### Calculated minimum optical phonon frequency, maximum zone-centre phonon frequency without LO shift, density and mean nearest-neighbour distance of crystals of two elements

For this report, the minimum optical phonon frequency, maximum zone-centre phonon frequency without LO shift, density and mean nearest-neighbour distance of 9 crystals of two elements were calculated with PET-MAD-S 1.6+D3(BJ) using UPET 0.3.1, and the results are collected in the following table.

```
crystal     structure  min. optical phonon at Γ (cm⁻¹)  max. phonon at Γ, no LO shift (cm⁻¹)  density (g/cm³)  mean nearest-neighbour distance (Å)
CaC2             C2/m                              113                                1928.6            2.190                                1.689
Te2C             Pbcn                               19                                1097.2            4.452                                1.911
AlSe            P-6m2                               28                                 456.1            3.530                                2.446
AlSe             C2/m                              113                                 452.5            3.361                                2.449
GaP          wurtzite                               81                                 370.4            4.193                                2.346
GaS               R3m                               74                                 364.7            3.959                                2.327
ZnS          wurtzite                               68                                 340.8            4.192                                2.322
In2Te5         Cmc2_1                               16                                 202.3            5.956                                2.816
K2S      antifluorite                              130                                 177.8            1.864                                3.172
```

The maximum zone-centre phonon frequency without LO shift ranges from 177.8 cm⁻¹ for K2S, which has the lowest maximum zone-centre phonon frequency without LO shift, up to 1928.6 cm⁻¹ for CaC2, which has the highest maximum zone-centre phonon frequency without LO shift. There is a tendency in the table for a higher maximum zone-centre phonon frequency without LO shift to go together with a smaller mean nearest-neighbour distance, even if not every crystal fits it. An example that breaks the trend is AlSe (P-6m2), whose maximum zone-centre phonon frequency without LO shift of 456.1 cm⁻¹ is higher than the 340.8 cm⁻¹ of ZnS, but whose mean nearest-neighbour distance of 2.446 Å is larger than the 2.322 Å of ZnS.